The density and lattice parameter c of crystals of space group Pnnm that contain arsenic

With PET-MAD-S 1.6 in UPET 0.3.1, the density and lattice parameter c were calculated for 6 crystals of space group Pnnm that contain arsenic, and the table collects the results.

\begin{tabular}{lrr}
\hline
crystal & density (g/cm³) & c (Å) \\
\hline
OsAs2 & 10.9 & 3.06 \\
RuAs2 & 8.2 & 3.00 \\
FeAs2 & 7.6 & 2.87 \\
NiAs2 & 7.1 & 3.59 \\
Ca3In2As4 & 4.6 & 4.31 \\
TiAs2 & 6.3 & 3.48 \\
\hline
\end{tabular}

In the table, the highest density belongs to OsAs2 (10.9 g/cm³) and the lowest density to Ca3In2As4 (4.6 g/cm³). Where the lattice parameter c is larger, the density is mostly lower. The tendency does not hold for OsAs2 and FeAs2: the lattice parameter c of OsAs2 is larger (3.06 Å against 2.87 Å), but its density, 10.9 g/cm³, is higher than that of FeAs2, 7.6 g/cm³.